## Computed minimum direct gaps for crystals of space group P4mm

We calculated the minimum direct gaps of 6 crystals of space group P4mm. The calculations used rVV10 and were run in Quantum ESPRESSO 7.5. The mean atomic mass column is not computed. It is fixed by the chemical formula.

| crystal | minimum direct gap (eV) | mean atomic mass (u) |
|---|---|---|
| ZnSn3O4 | 1.615 | 60.69 |
| Ca2GeSnF8 | 3.753 | 35.29 |
| MgSn3O4 | 1.787 | 55.55 |
| ZnPbO2 | 1.743 | 76.14 |
| CdSn3O4 | 1.253 | 66.57 |
| GeSn3O4 | 1.604 | 61.59 |

- The minimum direct gap and the mean atomic mass tend to move in opposite directions. A larger minimum direct gap usually comes with a lower mean atomic mass.
- An exception to the trend: ZnPbO2 has a larger minimum direct gap than GeSn3O4 (1.743 eV against 1.604 eV), but a higher mean atomic mass (76.14 u against 61.59 u).
- At the top of the range in minimum direct gap is Ca2GeSnF8, with 3.753 eV. At the bottom is CdSn3O4, with 1.253 eV.